For 13 films that contain germanium, the minimum direct gap, electron affinity and ionisation energy were calculated with HSE06, using VASP, and are given in the following table. The geometries on which these values rest were obtained by relaxation with PBEsol.

| crystal | crystal structure | film | minimum direct gap (eV) | electron affinity (eV) | ionisation energy (eV) |
|---|---|---|---|---|---|
| GeO2(101) | – | 7 Å, O at the surface | 4.1 | 4.5 | 8.6 |
| GeSnO4(001) | P2_1/c | 7.4 Å | 2.3 | 6.3 | 8.5 |
| TiGe2O6(001) | C2 | 5.8 Å | 4.2 | 4.1 | 8.3 |
| SiGeO4(001) | P-42_1m | 11.2 Å | 2.8 | 5.0 | 7.7 |
| Si3Ge(11-20) | P3m1 | 7.7 Å, H-capped | 2.7 | 2.9 | 5.2 |
| Si4GeSn(010) | Cm | 6.0 Å, H-capped | 2.2 | 3.0 | 5.2 |
| Ge3TeSeS(11-20) | P3m1 | 4.0 Å | 1.6 | 3.7 | 5.1 |
| Sc2Ge2Te3Se2(010) | Cm | 5.7 Å | 1.9 | 3.2 | 5.1 |
| GeSnTeS(11-20) | R3m | 6.2 Å | 0.8 | 4.0 | 4.7 |
| Ge3SnTe4(010) | Cm | 4.2 Å | 0.9 | 3.9 | 4.7 |
| GePbSeS(100) | Pmn2_1 | 10.2 Å | 1.2 | 3.7 | 4.6 |
| GeSnTe2(11-20) | C2/m | 8.6 Å | 0.8 | 3.9 | 4.6 |
| Ge3Sn(10-10) | P-3m1 | 14.4 Å, H-capped | 0.8 | 3.8 | 4.6 |

With almost equal ionisation energy, at 8.6 eV for GeO2(101) and 8.5 eV for GeSnO4(001), the two crystals differ distinctly in minimum direct gap, at 4.1 eV and 2.3 eV respectively. Crystals with a higher ionisation energy tend to have a larger minimum direct gap as well. An exception is GeSnTeS(11-20) compared with GePbSeS(100). Although GeSnTeS(11-20) has the higher ionisation energy, 4.7 eV against 4.6 eV, its minimum direct gap of 0.8 eV is smaller than the 1.2 eV of GePbSeS(100). Of the crystals listed, 4 contain oxygen. Their mean minimum direct gap is 3.3 eV, while that of the others is 1.4 eV.